The table below lists 11 point defects in crystals that contain tin with their change in volume per atom and distance to the site's neighbours. All values were calculated with r2SCAN in the unnamed code.

\begin{tabular}{lrrrr}
\hline
crystal & crystal structure & defect & change in volume (\%) & mean distance to neighbours (Å) \\
\hline
Th2Sn3Bi3 & R-3m & Sb-doped, cell of 32 atoms & 0.2 & 3.44 \\
Sn & I4/mmm & 6.25\% Pb & 1.7 & 3.39 \\
HfSnTe4 & Imma & 12.5\% Cl & 0.8 & 2.90 \\
NiCuPd4Sn2 & Pmmm & 25\% Pt & 0.3 & 2.78 \\
Si5Ge5SnC & Pm & In-doped, cell of 24 atoms & 2.3 & 2.54 \\
SnS2 & Fd-3m & Si-doped, cell of 24 atoms & -3.0 & 2.36 \\
BaZr2SnO6 & Pmm2 & Au-doped, cell of 40 atoms & 0.8 & 2.34 \\
Ge2SnO6 & C2 & Ag-doped, cell of 36 atoms & -1.3 & 2.01 \\
CdSnO3 & Pnma & Ge-doped, cell of 40 atoms & -1.9 & 1.94 \\
Si2Ge3SnN8 & Pm & O-doped, cell of 28 atoms & 1.8 & 1.92 \\
BaSnP2O8 & C2/m & 25\% Si & 1.5 & 1.62 \\
\hline
\end{tabular}

Sb-doped Th2Sn3Bi3 has the largest distance to the site's neighbours of all entries (3.44 Å), while BaSnP2O8 with 25% Si has the smallest (1.62 Å). The change in volume per atom does not follow the distance to the site's neighbours in any clear way in this set. If you take only the 4 crystals that contain oxygen, the mean distance to the site's neighbours is 1.98 Å, compared with 2.76 Å for the rest.